The table below lists the maximum gap near the Fermi level, distance to the site's neighbours and change in volume per atom of 6 germanium-doped crystals, all calculated with SG4 in VASP.

```
crystal    crystal structure                      defect  max. gap near the Fermi level (eV)  mean distance to neighbours (Å)  change in volume (%)
CdCu2SiS4             Pmn2_1  Ge-doped, cell of 32 atoms                                 0.9                             2.24                   0.8
ZnSnO3                   R3c  Ge-doped, cell of 40 atoms                                 1.2                             1.95                  -1.9
SiC                     P3m1  Ge-doped, cell of 70 atoms                                 1.2                             2.18                   2.2
SrSnO3                  Imma  Ge-doped, cell of 30 atoms                                 1.7                             1.94                  -2.7
SrSiO3      cubic perovskite  Ge-doped, cell of 40 atoms                                 2.3                             1.89                   1.6
ZrSiO4              I4_1/amd  Ge-doped, cell of 36 atoms                                 4.7                             1.73                   1.3
```

Broadly speaking, where the maximum gap near the Fermi level is larger, the distance to the site's neighbours is smaller. The largest maximum gap near the Fermi level in this table is that of Ge-doped ZrSiO4, 4.7 eV, while the smallest is that of Ge-doped CdCu2SiS4, 0.9 eV.